The following table gives calculated values of energy above the bulk, mean nearest-neighbour distance and layer spacing for 12 sheets that contain tin. All values were obtained with PET-OMat-S+D3(BJ) in UPET.

```
crystal	form	energy above the bulk (J/m²)	mean nearest-neighbour distance (Å)	layer spacing (Å)
SnSeS	4 layers	0.36	2.6435	5.97
ZrHfSnSe6	3 layers	0.41	2.6873	6.06
Sn4Se5S3	2 layers	0.36	2.6457	6.00
MgSn2O3	2 layers	0.38	2.0639	4.62
Sn3Se5S	2 layers	0.38	2.6709	6.03
HfSn2S6	2 layers	0.35	2.5610	5.81
HfSn2Se5S	2 layers	0.37	2.6609	6.08
TiPtSnSe6	2 layers	0.50	2.5542	5.78
SnS2	3 layers	0.33	2.5811	5.86
Sn3Se4S2	2 layers	0.37	2.6550	6.01
Pt2Sn2SeS7	2 layers	0.38	2.4635	5.48
Sn3SeS5	3 layers	0.34	2.5928	5.94
```

The table shows a broad tendency for the mean nearest-neighbour distance to follow the layer spacing: where the layer spacing is larger, the mean nearest-neighbour distance is usually larger too. HfSn2Se5S departs from this trend. Its layer spacing is larger than that of ZrHfSnSe6 (6.08 Å against 6.06 Å), yet its mean nearest-neighbour distance is smaller (2.6609 Å against 2.6873 Å). The 9 crystals that contain selenium have a mean layer spacing of 5.93 Å, compared with 5.43 Å for the remainder.